## Volume per atom, formation energy and density of crystals that contain hafnium

The volume per atom, formation energy and density shown here were obtained from r2SCAN calculations in VASP for 11 crystals that contain hafnium. The column with the mean atomic mass was added from the formulas and was not an output of the calculations.

```
crystal              volume per atom (Å³)  mean atomic mass (u)  formation energy (eV/atom)  density (g/cm³)
ZrHf2TiSi4 (Pmm2)                  17.055                 76.05                      -0.489            7.405
Mg2HfGeO6 (R3)                     10.404                 39.57                      -2.918            6.316
ZrHfMo2Si2 (Pmc2_1)                16.649                 86.30                      -0.753            8.607
HfAl2O5 (Cmcm)                     10.969                 39.06                      -3.489            5.912
HfSn3S8 (R-3m)                     23.577                 65.92                      -0.783            4.643
Sr2HfTiO6 (Amm2)                   13.051                 49.76                      -3.596            6.331
HfTiTe2 (P-62m)                    22.479                120.39                      -0.730            8.893
ZrHfS4 (P-4m2)                     20.546                 66.33                      -1.557            5.361
HfTiNbN3 (P-3m1)                   10.619                 60.21                      -1.711            9.416
SrHfO3 (I4/mcm)                    13.586                 62.82                      -3.745            7.678
HfMoO5 (Cm)                        14.174                 50.63                      -2.755            5.932
```

I found that a larger volume per atom usually went together with a higher mean atomic mass. The trend was broken by HfSn3S8 and ZrHfMo2Si2: although the volume per atom of HfSn3S8 (23.577 Å³) was larger than that of ZrHfMo2Si2 (16.649 Å³), its mean atomic mass (65.92 u) was lower than that of ZrHfMo2Si2 (86.30 u).

Another exception was Sr2HfTiO6 compared with HfTiNbN3. With 13.051 Å³, Sr2HfTiO6 had the larger volume per atom (against 10.619 Å³ for HfTiNbN3), yet we obtained a lower mean atomic mass for Sr2HfTiO6, 49.76 u against 60.21 u. Of all the crystals in the table, HfSn3S8 had the largest volume per atom (23.577 Å³), and Mg2HfGeO6 had the smallest volume per atom (10.404 Å³).